Band gaps calculated for crystals of space group P6_3/mmc

Listed here are 6 crystals of space group P6_3/mmc together with their band gaps, which were obtained from evGW0@r2SCAN calculations in VASP. Before these calculations, the structures had been relaxed with r2SCAN. The column of mean atomic masses is derived from the formulas rather than computed.

```
crystal  mean atomic mass (u)  band gap (eV)
ScAl3C3                 23.13           0.87
ScIn3C3                 60.78           0.88
ScGa3C3                 41.45           1.16
BaPdS3                  67.99           1.23
MgWN2                   59.04           1.71
BaPtS3                  85.72           1.91
```

Crystals with a higher mean atomic mass tend to have a larger band gap as well. An exception is ScIn3C3: its mean atomic mass (60.78 u) is higher than that of ScGa3C3 (41.45 u), yet its band gap, 0.88 eV, is smaller than that of ScGa3C3 (1.16 eV).